# Computed mean nearest-neighbour distance, layer spacing, band gap and interlayer binding energy for sheets that contain sulfur

We calculated the mean nearest-neighbour distance, layer spacing, band gap and interlayer binding energy of 13 sheets that contain sulfur with PBE+D3(BJ) as implemented in VASP, and the table that follows reports the values obtained.

```
crystal	form	mean nearest-neighbour distance (Å)	layer spacing (Å)	band gap (eV)	binding energy of the two layers (J/m²)
BeSiCS	parallel, S over S	1.8903	6.0581	0.0	0.3935
TaS2	turned 180°, S over S	2.4676	6.3736	0.0	0.3841
TiSeS	turned 180°, S over Se	2.4516	6.3248	0.0	0.3524
NbS2	parallel, S over S	2.4668	6.3634	0.0	0.3803
ScInTe2S	parallel, S over In	2.7560	9.4809	0.2	0.3508
ZrSeS	parallel, Se over Se	2.6012	5.9102	0.5	0.4037
MoSeS	turned 180°, S over a hollow	2.4463	6.2619	0.9	0.4825
ZrS2	parallel, S over Zr	2.5598	5.8945	0.9	0.3403
WSeS	turned 180°, S over Se	2.4544	6.8085	1.1	0.3786
In2SeS	turned 180°, Se over In	2.5983	8.2546	1.2	0.2849
PtS2	parallel, S over S	2.3886	5.9732	1.4	0.2680
Ga2SeS	turned 180°, S over a hollow	2.4097	7.7924	1.7	0.2908
GaS	turned 180°, S over a hollow	2.3420	7.6964	2.1	0.2876
```

For NbS2 the interlayer binding energy is 0.3803 J/m² and for WSeS it is 0.3786 J/m², so the two hardly differ, yet the band gap amounts to 0.0 eV in the first case and 1.1 eV in the second. The interlayer binding energy and the band gap broadly move in opposite directions, so that crystals whose interlayer binding energy is higher usually have a smaller band gap. One pair that departs from this trend is MoSeS and TiSeS. Although the interlayer binding energy of MoSeS is higher (0.4825 J/m² compared with 0.3524 J/m²), its band gap of 0.9 eV is larger than the 0.0 eV found for TiSeS. The same kind of deviation also occurs for ZrSeS relative to NbS2, where a higher interlayer binding energy (0.4037 J/m² versus 0.3803 J/m²) is accompanied by a band gap that is larger (0.5 eV versus 0.0 eV).